Below are the volume per atom, basal-plane Drude plasma energy, lattice parameter c and c-axis product of resistivity and mean free path for 6 crystals with the rutile structure, calculated with PBE as implemented in VASP.

```
crystal	volume per atom (Å³)	basal-plane Drude plasma energy (eV)	c (Å)	c-axis product of resistivity and mean free path (×10⁻¹⁶ Ω m²)
Ti2N	12.4	3.1	3.035	7.6
Zr2N	16.2	3.2	3.306	8.7
IrS2	17.9	3.7	3.721	9.9
IrO2	10.9	4.1	3.189	16.1
V2N	10.7	4.2	2.873	8.6
IrSe2	21.3	4.3	3.942	12.6
```

There is a general tendency for the lattice parameter c to be larger where the volume per atom is larger, with some exceptions. The trend breaks for Ti2N relative to IrO2, where a larger volume per atom (12.4 Å³ rather than 10.9 Å³) comes with a lattice parameter c that is smaller, namely 3.035 Å rather than 3.189 Å. The volume per atom spans from 10.7 Å³ for V2N up to 21.3 Å³ for IrSe2.